The values in this table were calculated, not taken from elsewhere: band gaps for 12 crystals of three elements, from HSE06 runs in VASP. The crystal structures had been relaxed with PBEsol before these calculations. I took the mean atomic mass directly from the formula, as it did not come out of the calculations.

| crystal | mean atomic mass (u) | band gap (eV) |
|---|---|---|
| CsCu2Cl3 (Cmcm) | 61 | 3.787 |
| AlPO4 (C222_1) | 20 | 7.377 |
| Pb2OF5 (C2/m) | 66 | 1.830 |
| SrHF (half-Heusler) | 36 | 5.898 |
| LiMgAs (half-Heusler) | 35 | 1.960 |
| Zn4SeS3 (P-43m) | 55 | 3.106 |
| HfSi2N4 (R3m) | 42 | 3.515 |
| Li7TaO6 (R3) | 23 | 6.058 |
| NiSO4 (Cmcm) | 26 | 4.768 |
| GeSiC2 (P-4m2) | 31 | 2.318 |
| Cd5HgSe6 (P-3m1) | 103 | 0.000 |
| ZnS2O5 (Pbcn) | 26 | 4.980 |

Crystals with a higher mean atomic mass mostly had a smaller band gap. CsCu2Cl3 and LiMgAs did not fit this. The mean atomic mass of CsCu2Cl3 was higher (61 u against 35 u), but its band gap was larger, 3.787 eV against 1.960 eV. The smallest band gap belonged to Cd5HgSe6 (0.000 eV) and the largest band gap to AlPO4 (7.377 eV).